The table below lists the Young's modulus and volume per atom of 14 crystals of three elements. All values were calculated with PBEsol in VASP.

```
crystal	Young's modulus (GPa)	volume per atom (Å³)
ZrMoC2 (P4/mmm)	466	11.30
NbSiBi (P4/nmm)	215	19.10
Ti2NCl (P-3m1)	185	12.50
SrAs2O6 (P-31m)	158	12.57
Sr3SbN (Pm-3m)	97	27.20
Mg6As3P (R-3m)	85	22.88
Y3ScAg4 (Im-3m)	78	22.08
SrPbF4 (R-3m)	76	16.52
BaPb3Se4 (Pm-3m)	64	30.19
InAlSb2 (R3m)	63	31.88
CaSnTe2 (P4/mmm)	61	31.45
In2HgS4 (I-4)	40	25.25
CsK3H4 (Pm-3m)	23	24.86
Cs3I2Br (I4/mmm)	12	52.96
```

I found that a higher Young's modulus usually went together with a smaller volume per atom. An exception to this was Sr3SbN: its Young's modulus (97 GPa) was higher than that of SrPbF4 (76 GPa), but its volume per atom (27.20 Å³) was larger than that of SrPbF4 (16.52 Å³). A second departure from the tendency appeared for BaPb3Se4 against CsK3H4. The higher Young's modulus belonged to BaPb3Se4 (64 GPa, compared with 23 GPa for CsK3H4), but the volume per atom we calculated for BaPb3Se4 (30.19 Å³) is larger than that for CsK3H4 (24.86 Å³). At the top end, the volume per atom of Cs3I2Br was 52.96 Å³. At the bottom end was ZrMoC2, with a volume per atom of 11.30 Å³.